Below are the maximum shift of a host atom and outward shift of the neighbours of 17 point defects in crystals that contain phosphorus, as calculated using PET-OMat-S+D3(BJ) in UPET.

<table>
<tr><th>crystal</th><th>crystal structure</th><th>defect</th><th>max. shift of a host atom (Å)</th><th>mean outward shift of neighbours (Å)</th></tr>
<tr><td>In5SbAs2P2</td><td>R3m</td><td>In-on-As antisite (site 1 of 2), cell of 30 atoms</td><td>0.170</td><td>0.122</td></tr>
<tr><td>InP</td><td>wurtzite</td><td>P vacancy, cell of 35 atoms</td><td>0.201</td><td>-0.174</td></tr>
<tr><td>Al4GaP5</td><td>R3m</td><td>Ga-on-P antisite (site 4 of 5), cell of 30 atoms</td><td>0.184</td><td>0.135</td></tr>
<tr><td>Ga2InAsP2</td><td>Cm</td><td>In vacancy, cell of 35 atoms</td><td>0.352</td><td>-0.320</td></tr>
<tr><td>Ga3SbAsP</td><td>Imm2</td><td>Sb vacancy, cell of 29 atoms</td><td>0.664</td><td>-0.527</td></tr>
<tr><td>AlIn2SbP2</td><td>P3m1</td><td>In vacancy (site 1 of 4), cell of 35 atoms</td><td>0.615</td><td>-0.516</td></tr>
<tr><td>AlGa2In3P6</td><td>P3m1</td><td>Al-on-In antisite (site 3 of 3), cell of 36 atoms</td><td>0.182</td><td>-0.148</td></tr>
<tr><td>Li4CdP2</td><td>R-3m</td><td>Li vacancy (6-fold site), cell of 27 atoms</td><td>0.198</td><td>-0.064</td></tr>
<tr><td>AlIn3P4</td><td>Pmm2</td><td>Al-on-In antisite (site 1 of 2), cell of 32 atoms</td><td>0.153</td><td>-0.152</td></tr>
<tr><td>Al6As5P</td><td>Cm</td><td>Al-on-As antisite (site 2 of 3), cell of 36 atoms</td><td>0.137</td><td>0.106</td></tr>
<tr><td>KCd4P3</td><td>R-3m</td><td>P vacancy (4-fold site), −3% biaxial strain in the (0001) plane, cell of 31 atoms</td><td>0.219</td><td>-0.143</td></tr>
<tr><td>AlIn4As4P</td><td>R3m</td><td>As vacancy (site 2 of 4), cell of 29 atoms</td><td>0.399</td><td>-0.319</td></tr>
<tr><td>Ga2AsP</td><td>P3m1</td><td>Ga vacancy (next to 1 As and 3 P), cell of 35 atoms</td><td>0.388</td><td>-0.227</td></tr>
<tr><td>In5SbAsP3</td><td>R3m</td><td>As-on-P antisite (site 2 of 3), cell of 30 atoms</td><td>0.065</td><td>0.064</td></tr>
<tr><td>AlP</td><td>Pa-3</td><td>Al vacancy, cell of 31 atoms</td><td>0.520</td><td>0.053</td></tr>
<tr><td>GaP</td><td>zinc blende</td><td>Ga-on-P antisite, cell of 32 atoms</td><td>0.079</td><td>0.079</td></tr>
<tr><td>Al2AsP</td><td>R3m</td><td>P vacancy, cell of 27 atoms</td><td>0.451</td><td>-0.154</td></tr>
</table>

Broadly, maximum shift of a host atom and outward shift of the neighbours move in opposite directions: where the maximum shift of a host atom is larger, the outward shift of the neighbours is usually smaller. This does not hold for every pair. The Al vacancy in AlP has the larger maximum shift of a host atom (0.520 Å against 0.201 Å for the P vacancy in InP), yet its outward shift of the neighbours is larger: 0.053 Å against -0.174 Å. A similar maximum shift of a host atom does not guarantee a similar outward shift of the neighbours. The Ga-on-P antisite in Al4GaP5 (0.184 Å) and the Al-on-In antisite in AlGa2In3P6 (0.182 Å) have outward shifts of the neighbours of 0.135 Å and -0.148 Å respectively.